**Calculated values of ionisation energy, electron affinity and band gap across films that contain oxygen**

We compute the ionisation energy, electron affinity and band gap of 9 films that contain oxygen with r2SCAN, using the unnamed plane-wave code, and collect the results in the table below.

| crystal | crystal structure | film | ionisation energy (eV) | electron affinity (eV) | band gap (eV) |
|---|---|---|---|---|---|
| MgNiO3(0001) | R-3 | 18.0 Å | 7.7 | 6.54 | 1.149 |
| BSbO4(110) | I4_1/amd | 8.9 Å | 8.5 | 6.32 | 2.183 |
| NbGaO4(010) | P2/c | 11.1 Å | 7.7 | 4.53 | 3.168 |
| NbBiO4(110) | Cmc2_1 | 3.8 Å | 7.2 | 3.74 | 3.469 |
| Sr2TiSnO6(100) | I4/m | 8.5 Å | 6.5 | 3.46 | 2.994 |
| LaInCu2O4(010) | C2/m | 3.6 Å | 5.0 | 2.91 | 2.040 |
| TeO2(100) | P4_12_12 | 7.3 Å | 6.0 | 2.59 | 3.431 |
| Y2Hf2O7(010) | C2/m | 9.4 Å | 5.9 | 1.83 | 4.101 |
| Y2O3(0001) | P-3m1 | 17.4 Å | 6.6 | 1.73 | 4.843 |

With 8.5 eV, BSbO4(110) reaches the highest ionisation energy of the set. LaInCu2O4(010) marks the other end with 5.0 eV. The ionisation energy and the electron affinity follow a common trend: where the ionisation energy is higher, the electron affinity is usually larger too. Compared with LaInCu2O4(010), Y2O3(0001) has a higher ionisation energy (6.6 eV against 5.0 eV), yet a smaller electron affinity (1.73 eV against 2.91 eV), contrary to the trend.